## Density, formation energy and mean nearest-neighbour distance for a set of crystals of space group P3m1 that contain arsenic

The following values of density, formation energy and mean nearest-neighbour distance were computed for 10 crystals of space group P3m1 that contain arsenic. All calculations were performed with PET-OMat-S in UPET 0.3.1.

| crystal | density (g/cm³) | formation energy (eV/atom) | mean nearest-neighbour distance (Å) |
|---|---|---|---|
| Ga3In3Sb2As4 | 5.25 | -0.182 | 2.62 |
| GaBiAsP | 5.59 | -0.003 | 2.56 |
| GaInAs2 | 5.19 | -0.252 | 2.55 |
| Ga3AsP2 | 4.39 | -0.382 | 2.40 |
| Al3AsP2 | 2.77 | -0.571 | 2.40 |
| Ga6AsP5 | 4.20 | -0.395 | 2.40 |
| In2AsN | 5.92 | 0.123 | 2.33 |
| Al2BAs2P | 3.49 | -0.206 | 2.25 |
| InBAs2 | 5.45 | 0.264 | 2.25 |
| B3AsP2 | 3.75 | -0.262 | 1.98 |

A tendency can be seen in the table: where the formation energy is higher, the density is usually higher too. Exceptions do occur. For Al2BAs2P, a formation energy of -0.206 eV/atom is found together with a density of 3.49 g/cm³, and for Ga3AsP2, a formation energy of -0.382 eV/atom together with a density of 4.39 g/cm³. Thus Al2BAs2P has the higher formation energy, but its density is lower.

At one end of the range lies InBAs2, whose formation energy of 0.264 eV/atom is the highest in the table. At the other end lies Al3AsP2, with -0.571 eV/atom. A mean formation energy of -0.012 eV/atom is obtained for the 4 crystals that contain indium, and one of -0.303 eV/atom for the rest.